**Crystals of space group I422: formation energy, mean nearest-neighbour distance and density**

We calculated the formation energy, mean nearest-neighbour distance and density of 10 crystals of space group I422 with PET-OMat-S, using UPET. The table collects the results. The mean atomic mass is not a calculated result. It follows from the formula.

```json
[
  {"crystal": "AuRhPb4", "formation energy (eV/atom)": -0.055, "mean nearest-neighbour distance (Å)": 2.9996, "mean atomic mass (u)": 188, "density (g/cm³)": 12.655},
  {"crystal": "ScNbPb4", "formation energy (eV/atom)": 0.027, "mean nearest-neighbour distance (Å)": 3.0359, "mean atomic mass (u)": 161, "density (g/cm³)": 10.258},
  {"crystal": "ScNbSn4", "formation energy (eV/atom)": -0.200, "mean nearest-neighbour distance (Å)": 2.9556, "mean atomic mass (u)": 102, "density (g/cm³)": 7.055},
  {"crystal": "InTl3S4", "formation energy (eV/atom)": -0.182, "mean nearest-neighbour distance (Å)": 2.7996, "mean atomic mass (u)": 107, "density (g/cm³)": 6.526},
  {"crystal": "ZnAl4Pt", "formation energy (eV/atom)": -0.356, "mean nearest-neighbour distance (Å)": 2.6276, "mean atomic mass (u)": 61, "density (g/cm³)": 6.277},
  {"crystal": "ScNbGe4", "formation energy (eV/atom)": -0.162, "mean nearest-neighbour distance (Å)": 2.7608, "mean atomic mass (u)": 71, "density (g/cm³)": 6.150},
  {"crystal": "Ta2Se8I", "formation energy (eV/atom)": -0.547, "mean nearest-neighbour distance (Å)": 2.5477, "mean atomic mass (u)": 102, "density (g/cm³)": 5.955},
  {"crystal": "NaCuB2Te4", "formation energy (eV/atom)": 0.187, "mean nearest-neighbour distance (Å)": 2.4823, "mean atomic mass (u)": 77, "density (g/cm³)": 5.711},
  {"crystal": "Nb2Se8I", "formation energy (eV/atom)": -0.565, "mean nearest-neighbour distance (Å)": 2.5380, "mean atomic mass (u)": 86, "density (g/cm³)": 4.975},
  {"crystal": "ZnAl4Pd", "formation energy (eV/atom)": -0.270, "mean nearest-neighbour distance (Å)": 2.6262, "mean atomic mass (u)": 47, "density (g/cm³)": 4.761}
]
```

Crystals with a larger mean nearest-neighbour distance mostly have a higher density too. Compare ZnAl4Pd and NaCuB2Te4. The mean nearest-neighbour distance of ZnAl4Pd is larger, 2.6262 Å against 2.4823 Å, but its density is lower: 4.761 g/cm³ against 5.711 g/cm³. The mean nearest-neighbour distance ranges from 2.4823 Å for NaCuB2Te4 up to 3.0359 Å for ScNbPb4.